**Point defects in crystals that contain lithium and their change in volume per atom and distance to the site's neighbours**

The table below holds 15 point defects in crystals that contain lithium. Its columns give the change in volume per atom and distance to the site's neighbours. The values come from calculations with PET-OMat-S in UPET.

```json
[
  {"crystal": "LiRuBi2O6", "crystal structure": "P2_1/c", "defect": "Sn-doped, cell of 40 atoms", "change in volume (%)": 0.0, "mean distance to neighbours (Å)": 2.40},
  {"crystal": "Li3BiS3", "crystal structure": "R3c", "defect": "12.5% Pb", "change in volume (%)": -0.2, "mean distance to neighbours (Å)": 2.71},
  {"crystal": "Li2O", "crystal structure": "antifluorite", "defect": "Pb-doped, cell of 24 atoms", "change in volume (%)": 18.3, "mean distance to neighbours (Å)": 2.37},
  {"crystal": "LiBeAs", "crystal structure": "P4/nmm", "defect": "Se-doped, cell of 24 atoms", "change in volume (%)": 0.5, "mean distance to neighbours (Å)": 2.41},
  {"crystal": "Li3PO4", "crystal structure": "P-43n", "defect": "Pb-doped, cell of 32 atoms", "change in volume (%)": 7.0, "mean distance to neighbours (Å)": 2.55},
  {"crystal": "BaSrLi2H6", "crystal structure": "P4/mmm", "defect": "8.33% O", "change in volume (%)": 0.2, "mean distance to neighbours (Å)": 1.84},
  {"crystal": "Li2S", "crystal structure": "antifluorite", "defect": "Ni-doped, cell of 48 atoms", "change in volume (%)": -1.0, "mean distance to neighbours (Å)": 2.40},
  {"crystal": "LiTiFePt", "crystal structure": "F-43m", "defect": "Sc-doped, cell of 32 atoms", "change in volume (%)": 2.1, "mean distance to neighbours (Å)": 2.69},
  {"crystal": "Li3NbS4", "crystal structure": "P-43m", "defect": "As-doped, cell of 32 atoms", "change in volume (%)": 0.9, "mean distance to neighbours (Å)": 2.65},
  {"crystal": "LiH", "crystal structure": "R-3m", "defect": "Zn-doped, −2.4% biaxial strain in the (111) plane, cell of 32 atoms", "change in volume (%)": 0.0, "mean distance to neighbours (Å)": 1.89},
  {"crystal": "Li2TiMoO6", "crystal structure": "R3", "defect": "25% Zn", "change in volume (%)": 1.5, "mean distance to neighbours (Å)": 2.15},
  {"crystal": "Li7VAs4", "crystal structure": "C2/c", "defect": "Si-doped, cell of 24 atoms", "change in volume (%)": 0.2, "mean distance to neighbours (Å)": 2.63},
  {"crystal": "Li5AgCl6", "crystal structure": "P-3m1", "defect": "S-doped, cell of 48 atoms", "change in volume (%)": 1.5, "mean distance to neighbours (Å)": 2.38},
  {"crystal": "Na2LiGaAs2", "crystal structure": "Cmce", "defect": "Sn-doped, cell of 24 atoms", "change in volume (%)": 2.9, "mean distance to neighbours (Å)": 2.80},
  {"crystal": "Li3SbS3", "crystal structure": "R-3", "defect": "Mg-doped, cell of 28 atoms", "change in volume (%)": -5.9, "mean distance to neighbours (Å)": 2.65}
]
```

The distance to the site's neighbours does not follow the change in volume per atom in any clear way. Neither rises nor falls with the other. The distance to the site's neighbours is largest for Sn-doped Na2LiGaAs2 (2.80 Å). It is smallest for BaSrLi2H6 with 8.33% O (1.84 Å).